For 17 point defects in crystals that contain phosphorus, the distance to the site's neighbours and maximum gap near the Fermi level were calculated with r2SCAN+rVV10 in the unnamed code and collected in the table below.

| crystal | crystal structure | defect | mean distance to neighbours (Å) | max. gap near the Fermi level (eV) |
|---|---|---|---|---|
| Al2AsP | P3m1 | C-doped, cell of 48 atoms | 2.0258 | 1.43 |
| CdSiP2 | I-42d | Ni-doped, cell of 40 atoms | 2.2592 | 0.89 |
| RhP2 | P2_1/c | Fe-doped, cell of 36 atoms | 2.2592 | 0.45 |
| Ga3InP4 | Amm2 | Zn-doped, cell of 32 atoms | 2.3304 | 1.43 |
| Al2Ga2As3P | R3m | Zn-doped, cell of 32 atoms | 2.4062 | 1.45 |
| CdGeP2 | I-42d | As-doped, cell of 32 atoms | 2.4071 | 0.73 |
| CaP | P-62m | Sn-doped, cell of 36 atoms | 2.5032 | 0.22 |
| AlGa3P4 | P-43m | Sn-doped, cell of 32 atoms | 2.5170 | 1.68 |
| ZnP2 | Pna2_1 | Sb-doped, cell of 24 atoms | 2.5202 | 1.26 |
| Ga5In2As2P5 | R3m | 25% Se | 2.5221 | 0.21 |
| AlIn3P4 | P-42m | Cd-doped, −2.4% biaxial strain in the (001) plane, cell of 32 atoms | 2.5266 | 1.56 |
| Sn2AsPCl2 | Pm | 12.5% S | 2.5435 | 1.69 |
| Al2GaAsP2 | I-4m2 | 5.56% Pb | 2.6681 | 1.10 |
| SnPS3 | Pc | 25% Al | 2.9557 | 0.97 |
| ZrPI | – | 11.1% Te, sheet | 2.9706 | 1.68 |
| BaLiP | P-62m | Se-doped, cell of 27 atoms | 3.1239 | 1.04 |
| Ba3P4 | Fdd2 | La-doped, cell of 28 atoms | 3.1513 | 0.55 |

No crystal in the table exceeded La-doped Ba3P4 in distance to the site's neighbours, which came to 3.1513 Å, and none fell below C-doped Al2AsP, at 2.0258 Å. Between the distance to the site's neighbours and the maximum gap near the Fermi level, the table revealed no consistent tendency. With a distance to the site's neighbours of 2.5032 Å, Sn-doped CaP was close to Sn-doped AlGa3P4 (2.5170 Å), but its maximum gap near the Fermi level of 0.22 eV differed clearly from the 1.68 eV of Sn-doped AlGa3P4.